### Mean nearest-neighbour distance and band gap of crystals that contain oxygen

The following 14 crystals that contain oxygen are listed with their mean nearest-neighbour distance and band gap, as calculated with vdW-DF-cx in the program SIESTA 5.4.2.

| crystal | structure | mean nearest-neighbour distance (Å) | band gap (eV) |
|---|---|---|---|
| ZrHfO4 | I4_1/a | 2.067 | 4.17 |
| SrTi2PbO6 | P4/mmm | 2.118 | 1.89 |
| Al3GaO6 | R3 | 1.882 | 4.53 |
| ZrHfO4 | P-4m2 | 2.076 | 4.16 |
| HfWO5 | I4mm | 1.867 | 1.45 |
| HfWGeSnO8 | Imm2 | 1.988 | 0.00 |
| YAlO3 | P3m1 | 1.992 | 2.89 |
| LaAl2BiO6 | P4/nbm | 2.025 | 2.82 |
| LuYO3 | I4/mcm | 2.181 | 1.95 |
| ZnCu3O4 | Pmm2 | 1.983 | 0.00 |
| BaCa3Pd2O6 | C2 | 2.130 | 0.46 |
| TaNO | C2/m | 1.947 | 2.19 |
| ZrTiSi2O8 | Pmm2 | 1.742 | 3.62 |
| BiBrO | P4/nmm | 2.627 | 1.97 |

In this table, the band gap and the mean nearest-neighbour distance show no clear relation to each other.